## Mean nearest-neighbour distance and surface energy: results for films that contain lead

For 6 films that contain lead, we calculated mean nearest-neighbour distance and surface energy with EAM in LAMMPS. The results are in the table.

| crystal | crystal structure | film | mean nearest-neighbour distance (Å) | surface energy (J/m²) |
|---|---|---|---|---|
| AgPb(110) | CsCl type | 10.4 Å | 3.03 | 0.5 |
| AlPb(100) | C2/m | 10.6 Å | 2.96 | 0.5 |
| MgPb(001) | Pmma | 16.0 Å | 3.23 | 0.5 |
| Mg5Pb(10-10) | P-62m | 14.5 Å | 3.19 | 0.5 |
| MgPb2(11-20) | P-6m2 | 6.9 Å | 3.24 | 0.4 |
| MgPb3(11-20) | P-6m2 | 7.0 Å | 3.26 | 0.4 |

A higher surface energy tends to go with a smaller mean nearest-neighbour distance. The largest mean nearest-neighbour distance is found for MgPb3(11-20) (3.26 Å), the smallest mean nearest-neighbour distance for AlPb(100) (2.96 Å).